Substitution energy and maximum gap near the Fermi level in silicon-doped crystals, computed values

Here you find calculated substitution energy and maximum gap near the Fermi level for 18 silicon-doped crystals. The method is r2SCAN, and the program is VASP.

| crystal | crystal structure | defect | substitution energy (eV) | max. gap near the Fermi level (eV) |
|---|---|---|---|---|
| GaInO3 | R3c | Si-doped, cell of 40 atoms | -0.48 | 2.2 |
| Ga5InN6 | P3m1 | Si-doped, cell of 36 atoms | 0.00 | 0.7 |
| LiZnPS4 | I-4 | Si-doped, cell of 35 atoms | 0.07 | 3.1 |
| Al4GaSb2As3 | R3m | Si-doped, cell of 30 atoms | 0.99 | 0.3 |
| AlInB2P4 | Amm2 | Si-doped, cell of 32 atoms | 1.58 | 0.4 |
| AlGa2AsP2 | P3m1 | Si-doped, cell of 24 atoms | 1.82 | 1.5 |
| NaInSe2 | R-3m | Si-doped, cell of 28 atoms | 2.09 | 1.2 |
| B3AsP2 | Pmm2 | Si-doped, cell of 24 atoms | 2.34 | 1.0 |
| AlBN2 | P-4m2 | Si-doped, cell of 32 atoms | 2.40 | 3.6 |
| Ga3AlN4 | P-43m | Si-doped, cell of 32 atoms | 2.49 | 2.8 |
| YScAlInO6 | R3 | Si-doped, cell of 40 atoms | 3.04 | 3.4 |
| LiMgP | half-Heusler | Si-doped, cell of 48 atoms | 3.28 | 1.6 |
| Sc2AlInO6 | R3 | Si-doped, cell of 40 atoms | 3.55 | 4.0 |
| BaO2 | I4/mmm | Si-doped, cell of 24 atoms | 4.21 | 1.1 |
| CdSe | wurtzite | Si-doped, cell of 36 atoms | 4.29 | 0.4 |
| AlN | rock salt | Si-doped, cell of 54 atoms | 5.12 | 4.0 |
| YSc3InN5 | R3m | Si-doped, cell of 30 atoms | 6.57 | 0.4 |
| Y2Sc3N5 | Immm | Si-doped, cell of 30 atoms | 6.88 | 0.2 |

In this table, substitution energy and maximum gap near the Fermi level show no clear relation. Of the crystals listed, 8 contain aluminium. Their maximum gap near the Fermi level averages 2.5 eV, against 1.2 eV for the others. We treat neutral defects only. The energies assume exchange of atoms with the pure elements.